Computed density of states near the Fermi level and mean nearest-neighbour distance for a set of films with (0001) faces

The table below lists the density of states near the Fermi level and mean nearest-neighbour distance of 13 films with (0001) faces, all calculated with PBE in VASP.

| crystal | crystal structure | film | DOS within 0.2 eV of the Fermi level (states/eV per atom) | mean nearest-neighbour distance (Å) |
|---|---|---|---|---|
| Pd(0001) | hcp | 9.3 Å | 2.37 | 2.7682 |
| Ti3Sn(0001) | P6_3/mmc | 7.1 Å | 2.04 | 2.8686 |
| Zr(0001) | hcp | 7.7 Å | 1.77 | 3.1092 |
| Eu2O3(0001) | P-3m1 | 6.0 Å | 1.52 | 2.3450 |
| WMo3(0001) | R-3m | 3.7 Å | 1.46 | 2.4648 |
| Ti(0001) | P6/mmm | 13.2 Å | 1.34 | 2.7032 |
| TaCo3(0001) | R-3m | 16.7 Å | 1.32 | 2.4894 |
| Ir2Ru(0001) | CdI2 type | 6.7 Å | 1.31 | 2.6536 |
| Co(0001) | P6_3/mmc | 6.1 Å | 1.21 | 2.4439 |
| In(0001) | R-3m | 22.7 Å | 0.51 | 3.3526 |
| Mg(0001) | R-3m | 13.1 Å | 0.43 | 3.1836 |
| NbC(0001) | P6_3/mmc | 8.9 Å | 0.41 | 2.1015 |
| Ag(0001) | – | 14 Å, Ag at the surface | 0.30 | 2.9230 |

Within this set, the density of states near the Fermi level of a crystal gives little indication of its mean nearest-neighbour distance.